**Log entry: density of states near the Fermi level, lattice parameter b, lattice parameter c and mean nearest-neighbour distance of crystals of space group F222**

The table below lists density of states near the Fermi level, lattice parameter b, lattice parameter c and mean nearest-neighbour distance for 6 crystals of space group F222, all calculated with BEEF-vdW in VASP 6.6.1.

| crystal | DOS within 0.2 eV of the Fermi level (states/eV per atom) | b (Å) | c (Å) | mean nearest-neighbour distance (Å) |
|---|---|---|---|---|
| TiNbSi2Ge2 | 0.3 | 8.52 | 8.742 | 2.59 |
| TiNbSi4 | 0.3 | 8.30 | 8.625 | 2.55 |
| TiWSi4 | 0.3 | 8.27 | 8.553 | 2.51 |
| TiWSi2Ge2 | 0.4 | 8.64 | 8.524 | 2.55 |
| TiMoSi4 | 0.4 | 8.25 | 8.550 | 2.51 |
| TiTaSi4 | 0.3 | 8.30 | 8.621 | 2.54 |

The lattice parameter c of TiNbSi2Ge2 is largest in the table at 8.742 Å, while that of TiWSi2Ge2 is smallest at 8.524 Å. In most cases the crystal with the larger lattice parameter c has the lower density of states near the Fermi level.